## Sheets that contain tellurium: calculated effective electron mass, band gap and effective hole mass

The table lists the effective electron mass, band gap and effective hole mass of 6 sheets that contain tellurium, as calculated with PBE+D3(BJ) in GPAW with local orbitals.

```
crystal,form,electron mass (mₑ),band gap (eV),hole mass (mₑ)
GaTe,2 layers,0.270,0.9,1.05
Bi2TeSe2,single layer,0.104,1.2,0.72
Sb4Te3S3,2 layers,0.128,0.4,0.37
Bi4Sb2Te6Se3,single layer,0.109,0.8,0.30
BiSb3Te4Se2,2 layers,0.092,0.5,0.29
BiSb3Te2Se4,2 layers,0.102,0.5,0.27
```

The effective electron mass ranges from 0.092 mₑ for BiSb3Te4Se2 to 0.270 mₑ for GaTe. Crystals with a larger effective electron mass tend to have a larger effective hole mass as well. One exception is given by Sb4Te3S3, whose effective electron mass (0.128 mₑ) is larger than that of Bi2TeSe2 (0.104 mₑ) while its effective hole mass (0.37 mₑ) is smaller than that of Bi2TeSe2 (0.72 mₑ).